# The density of states near the Fermi level, maximum atomic spin moment and degree of spin polarisation near the Fermi level of crystals of two elements

For this report I calculated the density of states near the Fermi level, maximum atomic spin moment and degree of spin polarisation near the Fermi level of 11 crystals of two elements with PBE, using FLEUR, and the results are collected in the table. The column with the mean atomic mass only depends on the formula, so it is not a calculated result.

```
crystal             DOS within 0.2 eV of the Fermi level (states/eV per atom)  max. spin moment of an atom (μB)  degree of spin polarisation (%)  mean atomic mass (u)
ScFe5 (P6/mmm)                                                           0.89                              2.04                               14                 54.03
FeCo7 (Cmm2)                                                             0.87                              2.58                               64                 58.55
MnCu3 (Cu3Au type)                                                       0.67                              3.74                               56                 61.39
FeCu3 (Fm-3m)                                                            0.58                              2.82                               46                 61.62
CrSe (wurtzite)                                                          0.72                              3.53                              100                 65.48
Ni3Pd (P6_3/mmc)                                                         2.05                              0.73                               83                 70.62
LuNi5 (P6/mmm)                                                           1.04                              0.37                               30                 78.07
CoPd (WC type)                                                           1.06                              2.01                               74                 82.68
TiSn (P-3m1)                                                             0.95                              0.86                               29                 83.29
TaFe3 (Fm-3m)                                                            0.49                              2.63                               11                 87.12
CoAg3 (P-6m2)                                                            0.71                              1.89                               58                 95.64
```

Crystals with a higher density of states near the Fermi level mostly have a smaller maximum atomic spin moment, though this is a tendency and not a strict rule. For ScFe5 and CoAg3, the relation is reversed. The density of states near the Fermi level of ScFe5 is higher (0.89 states/eV per atom against 0.71 states/eV per atom), but its maximum atomic spin moment is larger (2.04 μB against 1.89 μB).

Of all the crystals in the table, Ni3Pd has the highest density of states near the Fermi level (2.05 states/eV per atom) and TaFe3 the lowest (0.49 states/eV per atom). A similar density of states near the Fermi level does not mean a similar maximum atomic spin moment here. CrSe and CoAg3 have densities of states near the Fermi level of 0.72 states/eV per atom and 0.71 states/eV per atom, but maximum atomic spin moments of 3.53 μB and 1.89 μB.